Calculated elastic constant C44, density, shear modulus and band gap of crystals that contain cadmium

Below, the elastic constant C44, density, shear modulus and band gap are listed for 13 crystals that contain cadmium. These values were obtained from calculations with HSE06 in the unnamed plane-wave code.

| crystal | structure | C44 (GPa) | density (g/cm³) | shear modulus (GPa) | band gap (eV) |
|---|---|---|---|---|---|
| Mg2Cd3S5 | I-4m2 | 28.89 | 3.729 | 19.58 | 2.9 |
| Al2CdTe4 | P-42m | 20.17 | 4.888 | 17.32 | 2.2 |
| MgCdS2 | P-4m2 | 29.17 | 3.469 | 19.79 | 3.1 |
| CdGeSe2 | P4/mmm | 27.77 | 6.316 | 37.13 | 0.0 |
| CdS | rock salt | 37.05 | 5.918 | 37.70 | 1.2 |
| NaCdAgSiS4 | I-4 | 16.27 | 3.555 | 16.34 | 2.6 |
| MgCdSe2 | P-4m2 | 24.25 | 4.426 | 16.88 | 2.4 |
| CdRe3Ge2 | P6/mmm | 59.49 | 12.724 | 92.03 | 0.0 |
| CdCuAgSiS4 | I-4 | 31.54 | 4.377 | 24.34 | 2.1 |
| LiCdAgSiS4 | I-4 | 23.88 | 3.707 | 20.48 | 2.8 |
| Mg2Cd3Te5 | I-4m2 | 19.59 | 4.901 | 14.21 | 2.1 |
| MgCdTe2 | P-4m2 | 19.35 | 4.712 | 14.05 | 2.3 |
| Cd2SeO | P-4m2 | 18.39 | 6.193 | 17.22 | 0.8 |

The shear modulus is highest for CdRe3Ge2 (92.03 GPa) and lowest for MgCdTe2 (14.05 GPa). A tendency can be seen for the elastic constant C44 to be higher where the shear modulus is higher.

This does not hold for Al2CdTe4 and MgCdSe2. The shear modulus of Al2CdTe4 is higher (17.32 GPa against 16.88 GPa), but its elastic constant C44 is lower, at 20.17 GPa against 24.25 GPa. The tendency is also broken by CdGeSe2 and MgCdS2. Although a higher shear modulus is found for CdGeSe2 (37.13 GPa, compared with 19.79 GPa for MgCdS2), its elastic constant C44, 27.77 GPa, is lower than the 29.17 GPa of MgCdS2. When one element is exchanged for heavier members of the same group, as in MgCdS2 19.79 GPa, MgCdSe2 16.88 GPa, MgCdTe2 14.05 GPa, the shear modulus falls at each step.